For this exercise we took 8 single layers and calculated their electron affinity, ionisation energy and band gap with PBE, using GPAW. The results are in the table.

| crystal | electron affinity (eV) | ionisation energy (eV) | band gap (eV) |
|---|---|---|---|
| CdSnCl4 | 3.78 | 6.8 | 3.045 |
| Zr3SeS5 | 5.24 | 6.2 | 0.947 |
| GaAgBr4 | 4.76 | 6.2 | 1.414 |
| NbMoS4 | 5.85 | 5.9 | 0.000 |
| AuI | 2.92 | 5.1 | 2.154 |
| ZnSn2O3 | 2.92 | 4.9 | 2.010 |
| MgZnO2 | 3.47 | 4.8 | 1.326 |
| CaZnH4O4 | 1.52 | 4.4 | 2.877 |

When we sorted the crystals by band gap, the electron affinity mostly went the other way: where the band gap was larger, the electron affinity was usually smaller. Not all crystals followed this. Compared with ZnSn2O3, CdSnCl4 had a larger band gap, 3.045 eV against 2.010 eV, and still a larger electron affinity, 3.78 eV against 2.92 eV. The largest band gap in the table belonged to CdSnCl4, with 3.045 eV, and the smallest to NbMoS4, with 0.000 eV.